UPET 0.3.1 calculations with PET-OMat-S give the elastic constant C33, volume per atom, Poisson's ratio and elastic constant C44 listed here for 8 crystals that contain niobium.

| crystal | structure | C33 (GPa) | volume per atom (Å³) | Poisson's ratio | C44 (GPa) |
|---|---|---|---|---|---|
| NbNiCu2 | F-43m | 173 | 13.2 | 0.427 | 76.21 |
| NbSiC2 | P-4m2 | 301 | 12.5 | 0.390 | 31.30 |
| Zr2Nb4C3 | P-3m1 | 330 | 15.2 | 0.342 | 38.86 |
| NbRuMo2O10 | P4mm | 202 | 14.0 | 0.296 | 43.59 |
| HfTi3Nb2N6 | P4/mmm | 494 | 10.5 | 0.289 | 92.77 |
| Ti3NbN4 | P4/mmm | 551 | 10.0 | 0.281 | 108.50 |
| TaNbCo6 | P4/mmm | 307 | 12.1 | 0.272 | 156.39 |
| Nb2Al3Ni | P6_3/mmc | 290 | 15.0 | 0.213 | 106.62 |

The highest Poisson's ratio belongs to NbNiCu2 (0.427), the lowest to Nb2Al3Ni (0.213). Where the elastic constant C44 is higher, the Poisson's ratio is usually lower. Compare NbNiCu2 and Zr2Nb4C3: the elastic constant C44 is higher for NbNiCu2 (76.21 GPa, against 38.86 GPa), but the Poisson's ratio is higher (0.427, against 0.342).